Below are 7 point defects in crystals that contain oxygen with their density of states near the Fermi level and maximum atomic spin moment, as calculated in VASP 6.6.1 with LDA. We relaxed the structures with r2SCAN first and then ran the calculations on them.

```
crystal	crystal structure	defect	DOS within 0.4 eV of the Fermi level (states/eV per atom)	max. spin moment of an atom (μB)
ScMnAsO	P4/nmm	Sc interstitial, cell of 33 atoms	0.55	1.9
BaRu2O6	P-31m	Co-doped, cell of 27 atoms	0.65	0.0
CaRuPb2O6	R-3	Ca-on-Pb antisite, cell of 30 atoms	0.46	1.2
Ba2IrO4	I4/mmm	Fe-doped, cell of 35 atoms	0.48	3.6
VO2	P4_2/mnm	La-doped, cell of 24 atoms	0.49	1.6
Mg2VO4	spinel	12.5% Cl	0.40	1.6
Sr2AlMoO6	Fm-3m	Ta-doped, cell of 40 atoms	0.41	0.2
```

The largest maximum atomic spin moment in the table belongs to Fe-doped Ba2IrO4 (3.6 μB), the smallest maximum atomic spin moment to Co-doped BaRu2O6 (0.0 μB). In this table the maximum atomic spin moment and the density of states near the Fermi level do not seem to be related in any clear way.